The table lists 6 crystals of space group R-3m that contain silver together with their band gap, volume per atom and lattice parameter c. All values were calculated with optB88-vdW in CP2K 2026.2.

| crystal | band gap (eV) | volume per atom (Å³) | c (Å) |
|---|---|---|---|
| Ag | 0.000 | 18.3 | 21.702 |
| AgBiO2 | 0.914 | 19.3 | 19.378 |
| InAgO2 | 0.178 | 15.4 | 19.228 |
| GaAgO2 | 0.530 | 12.6 | 18.879 |
| ScAgO2 | 2.066 | 14.0 | 18.815 |
| LaAgO2 | 2.805 | 19.9 | 18.723 |

The band gap and the lattice parameter c are roughly opposed here. A larger band gap generally comes with a smaller lattice parameter c. AgBiO2 and InAgO2 run against this tendency. Although AgBiO2 has the larger band gap (0.914 eV, compared with 0.178 eV for InAgO2), its lattice parameter c of 19.378 Å is larger than the 19.228 Å of InAgO2.